### Minimum direct gap, effective electron mass and electronic permittivity of crystals that contain hafnium

This entry collects minimum direct gap, effective electron mass and electronic permittivity of 6 crystals that contain hafnium. We calculated everything with r2SCAN+D3(BJ)-ATM, using the unnamed code. The crystal structures were relaxed beforehand with r2SCAN.

```
crystal    structure  minimum direct gap (eV)  electron mass (mₑ)  electronic relative permittivity
HfSi3O8         C222                    5.659               1.924                             3.403
Zr3HfO8         C222                    4.625               0.656                             4.059
HfTiO4        Pmc2_1                    3.518               1.623                             3.438
HfSn3O8         C222                    3.223               0.335                             3.758
HfTi3O8         C222                    2.677               0.733                             5.426
MgHfIn2O6      P-3m1                    1.937               0.334                             4.350
```

- There is a general tendency for a larger minimum direct gap to come with a lower electronic permittivity.
- Not every pair follows it. For Zr3HfO8 the minimum direct gap is 4.625 eV and for HfTiO4 it is 3.518 eV, but the electronic permittivity of Zr3HfO8 (4.059) is higher than that of HfTiO4 (3.438).
- Of all crystals in the table, HfTi3O8 has the highest electronic permittivity (5.426) and HfSi3O8 the lowest electronic permittivity (3.403).